Volume per atom and minimum direct gap of crystals of space group P2

Here are 12 crystals of space group P2, each with its volume per atom and minimum direct gap as calculated with PBE in VASP 6.6.1.

```
crystal      volume per atom (Å³)  minimum direct gap (eV)
TiSiSe4                     37.04                      0.5
MgZnCr2O8                   10.37                      0.8
SiSnS4                      25.79                      1.6
CdW2SnO8                    13.88                      1.8
SiGe2SnO8                    9.79                      1.8
HfSi2SnO8                   11.29                      3.3
HfSi2GeO8                   10.59                      3.4
ZrHf2GeO8                   13.44                      3.7
Lu2TaNbO8                   12.24                      3.8
ZrHfSi2O8                   11.42                      4.0
SiGeCO6                     12.50                      4.2
Hf3SiGe2O12                 19.61                      4.4
```

There is no obvious link between the minimum direct gap and the volume per atom here. Measured volumes are usually a bit smaller than those from PBE, so its densities run slightly low. Some of these crystals exist only on paper. Whether the others can all be made is not something these calculations show.